# Elastic constant C13, shear modulus and longitudinal speed of sound of crystals that contain neodymium

The table lists elastic constant C13, shear modulus and longitudinal speed of sound for 7 crystals that contain neodymium, all calculated at the PET-OMat-S level with UPET.

| crystal | C13 (GPa) | shear modulus (GPa) | longitudinal speed of sound (km/s) |
|---|---|---|---|
| NdFeCuSi3 (P-6m2) | 75.62 | 64 | 5.8 |
| NdSn2Pb (P4/mmm) | 45.71 | 13 | 2.8 |
| LaNdBi2 (R-3m) | 39.38 | 23 | 3.1 |
| NdIrGe3 (I4mm) | 70.91 | 38 | 4.0 |
| NdAlO3 (R-3c) | 88.85 | 119 | 7.2 |
| LaNdH6 (R-3m) | 25.24 | 31 | 4.6 |
| NdFeAgSi3 (P-6m2) | 58.70 | 31 | 4.6 |

The longitudinal speed of sound ranges from 2.8 km/s for NdSn2Pb to 7.2 km/s for NdAlO3. A higher shear modulus tends to come with a higher longitudinal speed of sound in this set. Compare NdIrGe3 with LaNdH6. The shear modulus of NdIrGe3 is 38 GPa, that of LaNdH6 31 GPa, and yet the longitudinal speed of sound of NdIrGe3 (4.0 km/s) is lower than that of LaNdH6 (4.6 km/s).